This table gathers calculated band gap and effective hole mass for 9 crystals that contain lead. The calculations were done in CP2K with PBE. The column with the mean atomic mass needs no calculation, since the formula fixes it. Whether all of these crystals can be made is not something these calculations can answer, and some of them have so far only been described on paper.

```
crystal,structure,band gap (eV),hole mass (mₑ),mean atomic mass (u)
Pb2SeS,Pmm2,0.5,0.12,131.4
Pb2Br2O,Cmmm,1.0,0.51,118.0
HgPb3S4,R-3m,0.6,0.52,118.8
ZrPbSeO2,P4mm,2.1,0.60,81.9
TaPb2BiO6,Pmm2,1.5,1.38,90.0
Ba3Ti2PbO9,Amm2,1.3,1.48,57.3
SrZr2PbO6,Amm2,3.5,1.84,57.3
Sc2HfPbO6,Pmn2_1,3.1,1.84,57.2
CaPbF4,P4/mmm,4.4,2.43,53.9
```

The band gap and the effective hole mass mostly rise together here. The tendency does not hold everywhere. Compare ZrPbSeO2 and Ba3Ti2PbO9: the band gap is 2.1 eV for ZrPbSeO2 and 1.3 eV for Ba3Ti2PbO9, while the effective hole mass is 0.60 mₑ for ZrPbSeO2 and 1.48 mₑ for Ba3Ti2PbO9, so the effective hole mass of ZrPbSeO2 is smaller. Of the crystals in the table, CaPbF4 has the largest band gap, at 4.4 eV, and Pb2SeS has the smallest band gap, at 0.5 eV.